Each of the 11 crystals of space group Pm in the table was calculated with PBEsol using the unnamed plane-wave code, and the columns give their density and density of states near the Fermi level.

```
crystal        density (g/cm³)  DOS within 0.2 eV of the Fermi level (states/eV per atom)
Nb3Ru3Si2GeSn              8.2                                                      0.537
Pt3RuSiGe3                12.5                                                      0.208
Ta3PtSi4                  11.7                                                      0.501
HfTiIr2Si4                10.3                                                      0.548
PdRu3Si3Ge                 8.5                                                      0.489
NiPt3SiGe3                12.2                                                      0.292
Ta3PdSi4                  10.6                                                      0.483
Ta3NiSi4                  10.3                                                      0.438
Ge3Sn4Pb                   6.1                                                      0.110
ZrHfSiGe                   8.8                                                      0.273
Ti3PtSi4                   6.5                                                      0.632
```

Of the crystals listed, Ti3PtSi4 has the highest density of states near the Fermi level, 0.632 states/eV per atom, and Ge3Sn4Pb the lowest, 0.110 states/eV per atom. Knowing the density of states near the Fermi level of a crystal in this table tells us little about its density. Only one element differs between the members of the series Ta3NiSi4 0.438 states/eV per atom, Ta3PdSi4 0.483 states/eV per atom, Ta3PtSi4 0.501 states/eV per atom, moving down a group, and the density of states near the Fermi level increases throughout.